Listed below are 13 crystals of space group Pmm2 together with their Debye temperature and minimum optical phonon frequency. These quantities were computed with PBEsol, and the calculations were run in VASP 6.6.1.

\begin{tabular}{lrr}
\hline
crystal & elastic Debye temperature (K) & min. optical phonon at Γ (cm⁻¹) \\
\hline
CoCu3 & 398 & 108.0 \\
Zn4Te3Se & 234 & 46.3 \\
NiRu3 & 512 & 140.4 \\
NaZn2TlF6 & 303 & 56.8 \\
ZrHfSeO3 & 277 & 53.2 \\
TiNbN2 & 793 & 222.6 \\
BAsC2 & 1005 & 335.0 \\
TaVN2 & 736 & 244.0 \\
Cs2TaNbO6 & 296 & 62.8 \\
MgMnTeSe & 189 & 53.4 \\
Cd3HgSe2S2 & 184 & 25.1 \\
Al3GaSb2As2 & 312 & 51.7 \\
ScZrTaV & 275 & 100.8 \\
\hline
\end{tabular}

Among the crystals in the table, BAsC2 has the highest Debye temperature, at 1005 K, and Cd3HgSe2S2 has the lowest Debye temperature, at 184 K. Crystals with a higher minimum optical phonon frequency generally have a higher Debye temperature as well, although the relation is not strict. A counterexample is provided by ScZrTaV and Al3GaSb2As2. With a minimum optical phonon frequency of 100.8 cm⁻¹, ScZrTaV exceeds the 51.7 cm⁻¹ of Al3GaSb2As2 in this respect, yet its Debye temperature is lower: 275 K, as opposed to 312 K for Al3GaSb2As2. A comparison of averages gives a mean Debye temperature of 221 K for the 4 crystals that contain selenium, against 514 K for all other entries.